Calculated minimum optical phonon frequency, maximum zone-centre phonon frequency without LO shift and lattice parameter a across crystals of space group Fmmm that contain tungsten

We run the unnamed code with r2SCAN on 6 crystals of space group Fmmm that contain tungsten and report their calculated minimum optical phonon frequency, maximum zone-centre phonon frequency without LO shift and lattice parameter a in the table.

| crystal | min. optical phonon at Γ (cm⁻¹) | max. phonon at Γ, no LO shift (cm⁻¹) | a (Å) |
|---|---|---|---|
| Ta3W2 | 67.98 | 190.2 | 3.226 |
| TaW2 | 121.47 | 194.6 | 3.200 |
| Nb3W2 | 71.48 | 212.6 | 3.224 |
| W2Mo3 | 87.94 | 254.5 | 3.157 |
| TiW2 | 122.38 | 255.1 | 3.164 |
| AlW2 | -57.40 | 362.3 | 3.176 |

A higher maximum zone-centre phonon frequency without LO shift tends to go with a smaller lattice parameter a in this set. AlW2 and W2Mo3 run against this tendency: AlW2 has the higher maximum zone-centre phonon frequency without LO shift of the two (362.3 cm⁻¹ against 254.5 cm⁻¹), yet its lattice parameter a, 3.176 Å, is larger than that of W2Mo3, 3.157 Å. Ta3W2 shows the largest lattice parameter a in the table (3.226 Å), while W2Mo3 shows the smallest (3.157 Å).

In the table of phonon frequencies, a negative value represents an imaginary frequency. A structure with such a frequency is not stable in this form.